# Lattice parameters a of crystals of the CsCl type: calculated values

The table below gives the lattice parameters a of 9 crystals of the CsCl type, calculated with r2SCAN in the unnamed plane-wave code. Unlike the other columns, the mean atomic mass is taken from the formula rather than from the calculations.

```
crystal,a (Å),mean atomic mass (u)
BaTe,4.24,132.47
SrTe,4.08,107.61
LaMg,3.98,81.61
YAu,3.59,142.94
TiSb,3.40,84.81
TiOs,3.08,119.05
CuZn,2.92,64.46
NiAl,2.86,42.84
FeCo,2.84,57.39
```

Crystals with a higher mean atomic mass tend, on the whole, to have a larger lattice parameter a as well. This does not hold for TiOs and LaMg. The mean atomic mass of TiOs is higher, at 119.05 u against 81.61 u, but its lattice parameter a is smaller, at 3.08 Å against 3.98 Å. In the table, BaTe has the largest lattice parameter a and FeCo the smallest lattice parameter a, with values of 4.24 Å and 2.84 Å respectively.